Calculated band gaps of crystals that contain yttrium

Calculations with HSE06@PBE in GPAW 26.7.0 gave the band gaps of 10 crystals that contain yttrium, which are listed in the table. The crystal structures had been relaxed with rev-vdW-DF2 before these calculations. The mean atomic masses were derived from the formulas alone.

<table>
<tr><th>crystal</th><th>structure</th><th>mean atomic mass (u)</th><th>band gap (eV)</th></tr>
<tr><td>Y2GaBN4</td><td>Pmm2</td><td>39.3</td><td>1.27</td></tr>
<tr><td>Y2Ge2Te5</td><td>P-3m1</td><td>106.8</td><td>1.31</td></tr>
<tr><td>YGaBN3</td><td>Cmcm</td><td>35.2</td><td>1.77</td></tr>
<tr><td>YGeSb3Te7</td><td>P3m1</td><td>118.3</td><td>0.63</td></tr>
<tr><td>YInGe2Te5</td><td>P3m1</td><td>109.7</td><td>0.47</td></tr>
<tr><td>YAlB2N4</td><td>P3m1</td><td>24.2</td><td>1.38</td></tr>
<tr><td>Y2GeSb2Te7</td><td>P3m1</td><td>115.6</td><td>0.77</td></tr>
<tr><td>Y2Se3</td><td>Pnma</td><td>82.9</td><td>1.16</td></tr>
<tr><td>Y2Ge2O5</td><td>P-3m1</td><td>44.8</td><td>1.43</td></tr>
<tr><td>YGe2SbTe5</td><td>P3m1</td><td>110.4</td><td>0.75</td></tr>
</table>

- Of all entries, YGaBN3 gave the largest band gap (1.77 eV) and YInGe2Te5 the smallest (0.47 eV).
- In general, the mean atomic mass was lower where the band gap was larger.
- Y2GeSb2Te7 (band gap 0.77 eV, mean atomic mass 115.6 u) and YInGe2Te5 (band gap 0.47 eV, mean atomic mass 109.7 u) did not fit: the crystal with the larger band gap had the higher mean atomic mass.

The calculations gave no information on whether each crystal can actually be made. Some of them exist only on paper.